**Data memo: minimum direct gap and electron affinity of films that contain sulfur**

This table collects minimum direct gap and electron affinity for 13 films that contain sulfur, all obtained from PBE calculations in GPAW 26.7.0 with local orbitals. Structures: relaxed in advance with PBEsol, not with the method used for these values.

```
crystal           crystal structure                    film  minimum direct gap (eV)  electron affinity (eV)
VBS4(100)                       I-4                   5.1 Å                      0.4                    5.27
TiS2(110)                     I-42d                   9.5 Å                      1.2                    5.21
ZrTiS4(010)                  P2_1/m                   3.7 Å                      1.5                    4.86
CuInS2(110)                   I-42d                   5.8 Å                      1.0                    4.04
HgS(11-20)                 wurtzite                   4.2 Å                      1.6                    3.91
GaCuSeS(010)                     Cc                  11.5 Å                      1.2                    3.85
Si5S2O8(001)                      –   9 Å, S at the surface                      3.2                    3.58
NaBiSeS(11-20)                  R3m                   8.2 Å                      1.8                    3.15
Na2BiSbS4(11-20)                  –  8 Å, Sb at the surface                      1.9                    3.11
NaBiS2(11-20)                     –  8 Å, Bi at the surface                      2.0                    2.97
Na2Zn2S3(010)                P2_1/c                   7.1 Å                      2.4                    2.42
ZnBeS2(11-20)                   R3m                   3.6 Å                      4.0                    2.41
Na2YBiS4(11-20)                   –   8 Å, Y at the surface                      2.8                    2.35
```

The minimum direct gap ranges from 0.4 eV for VBS4(100) to 4.0 eV for ZnBeS2(11-20). Sorting by electron affinity shows a tendency: a larger electron affinity is usually paired with a smaller minimum direct gap.

Si5S2O8(001) departs from the tendency relative to NaBiS2(11-20): a larger electron affinity (3.58 eV against 2.97 eV) with a larger minimum direct gap (3.2 eV against 2.0 eV). With an electron affinity of 2.42 eV for Na2Zn2S3(010) and 2.41 eV for ZnBeS2(11-20), the two are almost equal in electron affinity. Their minimum direct gap, at 2.4 eV and 4.0 eV, is not.